### Calculated maximum atomic spin moment and maximum gap near the Fermi level of nitrogen vacancies

This table lists the maximum atomic spin moment and maximum gap near the Fermi level of 18 nitrogen vacancies, which I calculated with r2SCAN in VASP. Before these calculations, the crystal structures were relaxed with PBEsol.

| crystal | crystal structure | defect | max. spin moment of an atom (μB) | max. gap near the Fermi level (eV) |
|---|---|---|---|---|
| Si2GeN4 | Cc | N vacancy (site 2 of 4), cell of 27 atoms | 0.25 | 1.2 |
| SiGe3N4O2 | P1 | N vacancy (site 1 of 4), cell of 29 atoms | 0.27 | 1.5 |
| Ge3N4 | P6_3/m | N vacancy (site 1 of 2), cell of 27 atoms | 0.14 | 1.6 |
| Zr3Si3N8 | R3 | N vacancy (next to 3 Si), cell of 27 atoms | 0.08 | 1.3 |
| Si3Ge3N8 | P-6 | N vacancy (next to 3 Ge), cell of 27 atoms | 0.14 | 1.7 |
| Li3N | P6/mmm | N vacancy, cell of 31 atoms | 0.04 | 0.3 |
| Si3N4 | P6_3/m | N vacancy (site 1 of 2), cell of 27 atoms | 0.11 | 2.5 |
| AlBN2 | P3m1 | N vacancy (next to 1 B), −1% biaxial strain in the (0001) plane, cell of 35 atoms | 0.28 | 2.6 |
| LiH2N | I-4 | N vacancy, cell of 31 atoms | 0.07 | 2.9 |
| Sc2Al3GaN6 | Cm | N vacancy (next to 1 Al, 1 Ga and 2 Sc), cell of 35 atoms | 0.13 | 1.4 |
| Li4NF | I4_1/a | N vacancy, cell of 23 atoms | 0.03 | 0.7 |
| Sr2BBrN2 | R-3m | N vacancy, cell of 23 atoms | 0.09 | 3.1 |
| MgSiN2 | I-42d | N vacancy, cell of 31 atoms | 0.14 | 1.8 |
| AlN | rock salt | N vacancy, +0.8% biaxial strain in the (111) plane, cell of 31 atoms | 0.03 | 3.2 |
| HfSi5N8 | I-4 | N vacancy (next to 3 Si), cell of 27 atoms | 0.20 | 1.2 |
| ScAl5N6 | Cm | N vacancy (site 2 of 6), cell of 35 atoms | 0.18 | 1.1 |
| Si5GeN8 | I-4 | N vacancy (next to 1 Ge and 2 Si), cell of 27 atoms | 0.18 | 1.3 |
| YInN2 | R-3m | N vacancy, cell of 27 atoms | 0.08 | 1.2 |

The maximum atomic spin moment and the maximum gap near the Fermi level do not follow each other in any clear way here. Of the crystals in the table, 3 contain lithium. Their mean maximum atomic spin moment is 0.05 μB, while the others average 0.15 μB.